Crystals of space group P2/m: density of states near the Fermi level and formation energy

For 13 crystals of space group P2/m, density of states near the Fermi level and formation energy were calculated with VASP 6.6.1 at the PBE level, and the results are collected below. The column of mean atomic masses follows from each formula and needs no calculation.

```
crystal     DOS within 0.2 eV of the Fermi level (states/eV per atom)  formation energy (eV/atom)  mean atomic mass (u)
Co3Ni4Ag                                                        1.317                      0.1762                    65
NiCu2Ag                                                         0.536                      0.1394                    73
ScVMo2                                                          1.055                      0.1280                    72
AlInCu2                                                         0.342                      0.1017                    67
MgHgB4C4                                                        0.295                      0.1006                    32
Al5Cd                                                           0.388                      0.0768                    41
TaW                                                             0.772                     -0.0461                   182
CuAu3Sn4                                                        0.353                     -0.1435                   141
MnNi2Pt                                                         0.866                     -0.1473                    92
TiTaPt2Si4                                                      0.421                     -0.5230                    91
LiNi2AgO4                                                       0.373                     -0.8469                    37
Hf2TiVN4                                                        0.395                     -1.5429                    64
LiV2AgO4                                                        0.572                     -1.7525                    35
```

Ranked by formation energy, Co3Ni4Ag stands at the top with 0.1762 eV/atom and LiV2AgO4 at the bottom with -1.7525 eV/atom. Here, density of states near the Fermi level seems unrelated to formation energy. The 3 crystals that contain vanadium have a mean formation energy of -1.0558 eV/atom, and the others one of -0.1112 eV/atom.